Calculated values (PBE, SIESTA) of the band gap, effective hole mass and effective electron mass are tabulated for 9 crystals that contain oxygen. The calculations used structures previously relaxed with PBEsol.

| crystal | structure | band gap (eV) | hole mass (mₑ) | electron mass (mₑ) |
|---|---|---|---|---|
| SiCO4 | C222_1 | 6.488 | 1.944 | 0.6 |
| LaAlO3 | Imma | 3.807 | 1.536 | 0.6 |
| YNbO4 | P2/c | 3.337 | 1.742 | 1.9 |
| LaAl2BO6 | R32 | 2.886 | 1.605 | 0.5 |
| BaHfCl2O2 | P4mm | 2.015 | 1.486 | 0.8 |
| LiLa4AuO8 | Cmmm | 1.687 | 4.629 | 1.2 |
| Zn3AlGaO6 | R3m | 1.513 | 1.154 | 0.2 |
| Mg2ZnCdO4 | P4mm | 0.741 | 0.676 | 0.2 |
| TaPb2BiO6 | Fm-3m | 0.618 | 0.322 | 0.3 |

As a rule, the effective hole mass rises with the band gap in this table. Against the tendency, the effective hole mass of LaAlO3 is smaller than that of LiLa4AuO8 (1.536 mₑ against 4.629 mₑ), although LaAlO3 has the larger band gap (3.807 eV against 1.687 eV). Band gaps calculated with PBE are usually smaller than measured ones.